Defect formation energy, outward shift of the neighbours and maximum shift of a host atom of point defects in crystals that contain mercury

For this exercise we computed the defect formation energy, outward shift of the neighbours and maximum shift of a host atom of 12 point defects in crystals that contain mercury with r2SCAN, using the unnamed code, and collected the results in the following table.

| crystal | crystal structure | defect | defect formation energy (eV) | mean outward shift of neighbours (Å) | max. shift of a host atom (Å) |
|---|---|---|---|---|---|
| LiHg3 | P6_3/mmc | Li vacancy, +1.2% biaxial strain in the (0001) plane, cell of 23 atoms | 0.2 | -0.03 | 0.050 |
| GaCuHg2Se4 | I-42m | Cu-on-Ga antisite, cell of 32 atoms | 1.6 | -0.04 | 0.087 |
| Cu2HgSnSe4 | I-42m | Cu vacancy, cell of 31 atoms | 0.5 | -0.07 | 0.134 |
| CdHg2Te2Se | P3m1 | Te-on-Se antisite, cell of 24 atoms | 0.2 | 0.12 | 0.137 |
| HgZnTe2 | P6_3mc | Zn-on-Hg antisite, cell of 32 atoms | -0.8 | -0.14 | 0.166 |
| CdHg2Se3 | P3m1 | Hg vacancy (site 1 of 2), cell of 23 atoms | 2.3 | -0.20 | 0.219 |
| ZnCd2Hg3Te3S3 | Cm | Te-on-Hg antisite (site 2 of 2), cell of 36 atoms | 1.9 | 0.11 | 0.236 |
| Hg6TeSe5 | P3m1 | Hg vacancy (site 5 of 6), cell of 35 atoms | 2.2 | -0.17 | 0.258 |
| HgCdTe2 | P3m1 | Te-on-Cd antisite, cell of 36 atoms | 2.4 | 0.19 | 0.306 |
| Ba2Hg3Pd7O14 | C2/m | O vacancy (site 5 of 5), cell of 25 atoms | 1.9 | -0.25 | 0.406 |
| Cd3Hg2S5 | R3m | S-on-Hg antisite (site 2 of 2), cell of 30 atoms | 2.3 | -0.03 | 0.556 |
| Mg4ZnHgSe2S4 | Cm | Mg vacancy (site 3 of 4), cell of 23 atoms | 4.8 | 0.26 | 0.845 |

Of all the crystals here, the Mg vacancy in Mg4ZnHgSe2S4 has the highest defect formation energy (4.8 eV), while the Zn-on-Hg antisite in HgZnTe2 has the lowest (-0.8 eV). If you plot the maximum shift of a host atom against the defect formation energy, most points follow a rising trend, so a higher defect formation energy usually means a larger maximum shift of a host atom.

Contrary to this tendency, the Cu-on-Ga antisite in GaCuHg2Se4 has a higher defect formation energy than the Zn-on-Hg antisite in HgZnTe2 (1.6 eV against -0.8 eV), while its maximum shift of a host atom is smaller (0.087 Å against 0.166 Å). Averaged over the 3 crystals that contain sulfur, the defect formation energy comes to 3.0 eV, compared with 1.2 eV for the rest of the table. Each defect is neutral, and its energy is given relative to atoms exchanged with the pure elements.